**Sheets that contain bismuth: computed energy above the bulk, layer spacing and band gap**

The following energy above the bulk, layer spacing and band gap of 9 sheets that contain bismuth were calculated with VASP 6.6.1 at the rev-vdW-DF2 level.

```
crystal          form  energy above the bulk (J/m²)  layer spacing (Å)  band gap (eV)
Bi2S2O       2 layers                          0.60            13.9864          0.704
Ge2BiSb3Te8  2 layers                          0.41            13.9344          0.000
SnBi2Te2Se2  2 layers                          0.54            13.7394          0.000
MnBi2P2I2    2 layers                          0.28            13.6881          0.000
FeBiSbTe4    2 layers                          0.35            13.5876          0.000
GeBi2Te2S2   2 layers                          0.35            13.3372          0.000
BiSbSe3      2 layers                          0.34             9.5852          0.360
CrBiS2Br2    2 layers                          0.23             8.3550          0.000
NbBiCl       3 layers                          0.30             7.6908          0.000
```

The energy above the bulk ranges from 0.23 J/m² for CrBiS2Br2 to 0.60 J/m² for Bi2S2O. Where the energy above the bulk is higher, the layer spacing is mostly larger too. GeBi2Te2S2 and MnBi2P2I2 go against this tendency: GeBi2Te2S2 has the higher energy above the bulk (0.35 J/m² against 0.28 J/m²), yet its layer spacing is smaller (13.3372 Å against 13.6881 Å).